For 10 crystals that contain bromine, the table gives band gaps as calculated with LDA (VWN) in FLEUR MaX-R8.1. These calculations use structures previously relaxed with PBEsol. Unlike the other columns, the mean atomic mass comes from the formula alone.

```
crystal              band gap (eV)  mean atomic mass (u)
In2IBr (C2/m)                0.871                   109
Ni2BiBr (P-4m2)              0.000                   102
Ba2BrN (R-3m)                0.899                    92
Ba3SrBr2N2 (Pm)              1.015                    86
In4BrCl3 (P4/mmm)            0.743                    81
BaSrBrN (P2/m)               1.074                    80
BaBrF (P4/nmm)               4.570                    79
Sr2BrN (R-3m)                1.817                    67
MgBr2 (rutile)               2.931                    61
Rb2CaSnBrCl5 (Amm2)          2.440                    59
```

The band gap mostly falls as the mean atomic mass rises: a higher mean atomic mass tends to mean a smaller band gap. Compare Ba2BrN with In4BrCl3: mean atomic mass 92 u against 81 u, band gap 0.899 eV against 0.743 eV. The mean atomic mass of Ba2BrN is higher, and still its band gap is larger. BaBrF and Rb2CaSnBrCl5 also run against the tendency, since the mean atomic mass is higher for BaBrF (79 u against 59 u) but the band gap of BaBrF (4.570 eV) is larger than that of Rb2CaSnBrCl5 (2.440 eV). The mean atomic mass hardly differs between BaSrBrN (80 u) and BaBrF (79 u), while the band gap does (1.074 eV against 4.570 eV). At 4.570 eV, the band gap of BaBrF is the largest in the table. At 0.000 eV, that of Ni2BiBr is the smallest.